This section reports calculated electron affinity and minimum direct gap for 6 films that contain rubidium. All values come from SCAN calculations carried out in VASP. Note on method: the structures were relaxed with PBEsol ahead of, and independently of, the calculations reported here.

```
crystal         crystal structure    film  electron affinity (eV)  minimum direct gap (eV)
RbGeCl3(100)               P2_1/m  10.9 Å                    2.03                    4.159
Rb2PdCl6(111)               Fm-3m  17.1 Å                    5.43                    1.605
RbNaLi2O2(100)             Pmn2_1   3.4 Å                    1.07                    1.904
RbBr(001)               rock salt  13.6 Å                    1.18                    4.954
Rb2S(010)                    Pnma   7.6 Å                    1.09                    1.829
RbLiSe(100)                P4/nmm  16.0 Å                    1.44                    2.740
```

In terms of minimum direct gap, RbBr(001) (4.954 eV) and Rb2PdCl6(111) (1.605 eV) mark the two ends of the range. There is no evident trend linking the electron affinity to the minimum direct gap across these entries.